**Density of states at the Fermi level and Fermi velocity computed for crystals of two elements**

Table 1 gives calculated values of density of states at the Fermi level and Fermi velocity for 7 crystals of two elements. The calculations used revPBE and were run in FLEUR. The atomic positions and cell shapes had been optimised with PBEsol in advance. The mean atomic mass requires no calculation beyond the formula of each crystal.

| crystal | structure | DOS at the Fermi level (states/eV per atom) | mean Fermi velocity (×10⁵ m/s) | mean atomic mass (u) |
|---|---|---|---|---|
| InPt3 | Cu3Au type | 0.8 | 3.9 | 175 |
| TiTa | Cmmm | 1.7 | 3.7 | 114 |
| TiTa | CsCl type | 2.1 | 3.6 | 114 |
| TiTa | R-3m | 1.5 | 4.3 | 114 |
| NbC | rock salt | 0.4 | 8.2 | 52 |
| ZrC | rock salt | 0.1 | 5.6 | 52 |
| MnNi | CsCl type | 0.8 | 3.5 | 57 |

The data show a tendency for the density of states at the Fermi level and the mean atomic mass to move together. A crystal with a higher density of states at the Fermi level mostly has a higher mean atomic mass. TiTa (Cmmm) runs against this tendency when compared with InPt3. Its density of states at the Fermi level is higher, with 1.7 states/eV per atom as opposed to 0.8 states/eV per atom. Its mean atomic mass, however, is lower, with 114 u as opposed to 175 u.

Crystals that contain tantalum number 3 in this table. Their mean density of states at the Fermi level is 1.8 states/eV per atom, compared with 0.5 states/eV per atom for the others. TiTa (CsCl type) shows the highest density of states at the Fermi level in the table, with 2.1 states/eV per atom. ZrC lies at the other end, with 0.1 states/eV per atom.